Using PySCF and PBE0, the minimum direct gaps were calculated for 8 crystals that contain arsenic. The results are tabulated below. All calculations start from structures relaxed with LDA. Of the quantities listed, the mean atomic mass is the one determined by the formula and not by the calculations.

```
crystal   structure  mean atomic mass (u)  minimum direct gap (eV)
AlIn3As4         Cm                    84                      1.6
In2AsP       Pmn2_1                    84                      1.6
InAs       wurtzite                    95                      1.1
In3AsP2        P3m1                    80                      1.7
AlAs       wurtzite                    51                      3.3
Al2AsP       Pmn2_1                    40                      2.8
In4AsP3        Amm2                    78                      1.8
Al4AsP3        Amm2                    34                      2.8
```

The minimum direct gaps range from 1.1 eV for InAs to 3.3 eV for AlAs. The minimum direct gaps and mean atomic masses broadly run against each other: where the minimum direct gap is larger, the mean atomic mass is mostly lower. The trend does not hold for AlAs and Al4AsP3. Although the minimum direct gap of AlAs is larger (3.3 eV compared with 2.8 eV), its mean atomic mass of 51 u is higher than the 34 u of Al4AsP3.